### Calculated density, volume per atom and band gap of crystals that contain oxygen

Below are 7 crystals that contain oxygen with their density, volume per atom and band gap. The values come from PBE calculations in Quantum ESPRESSO 7.5. The mean atomic mass is not a calculated result. It follows from the formula. Volumes from PBE tend to be slightly larger than measured ones, which makes the densities slightly too low.

```
crystal	density (g/cm³)	volume per atom (Å³)	mean atomic mass (u)	band gap (eV)
Al6Cd4SO12 (I-43m)	3.87	15.573	36.3	2.7
ZrTiO4 (P2_12_12)	4.84	11.611	33.8	2.7
KTaO3 (R3m)	6.82	13.058	53.6	2.2
Si2GeSnO8 (Pm)	5.45	9.537	31.3	2.0
Hf2GeO6 (Immm)	9.19	10.547	58.4	0.9
TaCrO4 (Cmmm)	7.42	11.069	49.5	0.0
SrNb2PbO6 (P4/mmm)	7.08	13.519	57.7	0.0
```

Crystals with a larger band gap mostly have a lower density. Compare Hf2GeO6 with SrNb2PbO6: the band gap is 0.9 eV and 0.0 eV respectively, so Hf2GeO6 has the larger band gap, yet its density is higher (9.19 g/cm³ against 7.08 g/cm³).